# Computed minimum direct gap, electron affinity and ionisation energy of films that contain carbon

The table below lists the minimum direct gap, electron affinity and ionisation energy of 7 films that contain carbon, calculated with PBEsol in GPAW. The geometries used were taken from prior relaxations with PBE.

| crystal | crystal structure | film | minimum direct gap (eV) | electron affinity (eV) | ionisation energy (eV) |
|---|---|---|---|---|---|
| Si2GeC(100) | Pmn2_1 | 6.9 Å | 0.734 | 4.5 | 4.8 |
| TiSiC2(11-20) | P6_3mc | 8.1 Å | 0.570 | 3.7 | 4.3 |
| Si3C(11-20) | R3m | 3.4 Å | 1.029 | 4.2 | 4.9 |
| NaLiC2(100) | Imm2 | 4.1 Å | 3.936 | 0.8 | 4.7 |
| Na4ZrCO6(100) | C2 | 14.0 Å | 3.174 | 1.5 | 4.4 |
| HfSiC2(11-20) | P6_3mc | 6.6 Å | 1.123 | 2.8 | 3.7 |
| SiC(110) | zinc blende | 15.5 Å, H-capped | 1.632 | 3.4 | 5.0 |

In most cases, the crystals with the larger minimum direct gap showed the smaller electron affinity. Against the tendency, Si2GeC(100) shows a larger minimum direct gap than TiSiC2(11-20) (0.734 eV vs. 0.570 eV), while its electron affinity is larger (4.5 eV vs. 3.7 eV). Of all entries, NaLiC2(100) had the largest minimum direct gap (3.936 eV) and TiSiC2(11-20) the smallest (0.570 eV).